## Maximum gap near the Fermi level and maximum atomic spin moment of point defects in crystals that contain potassium

We calculated the maximum gap near the Fermi level and maximum atomic spin moment of 8 point defects in crystals that contain potassium with LDA, running the calculations in SIESTA 5.4.2. The table gathers the results. The geometry of each crystal comes from an earlier relaxation with r2SCAN, a separate method.

| crystal | crystal structure | defect | max. gap near the Fermi level (eV) | max. spin moment of an atom (μB) |
|---|---|---|---|---|
| KFeCl4 | P2_1/c | Cl vacancy (site 2 of 4), cell of 23 atoms | 1.095 | 3.754 |
| K3I2Cl | P-3m1 | S-doped, cell of 24 atoms | 3.170 | 0.859 |
| KNiF3 | cubic perovskite | Tl-doped, cell of 30 atoms | 0.843 | 1.427 |
| K3NbO8 | I-42m | 16.7% Ca | 2.633 | 0.355 |
| K5SnAs3 | P2_1/c | As vacancy (6-fold site), cell of 35 atoms | 0.290 | 0.150 |
| KH | rock salt | K vacancy, cell of 31 atoms | 3.088 | 0.115 |
| RbKIBr | P4/mmm | Se-doped, cell of 32 atoms | 3.152 | 0.803 |
| K2Te | antifluorite | Sb-doped, cell of 24 atoms | 1.195 | 0.717 |

For maximum gap near the Fermi level, the table runs from 0.290 eV for the As vacancy in K5SnAs3 up to 3.170 eV for S-doped K3I2Cl. Plotting maximum atomic spin moment against maximum gap near the Fermi level for these crystals would give no clear trend.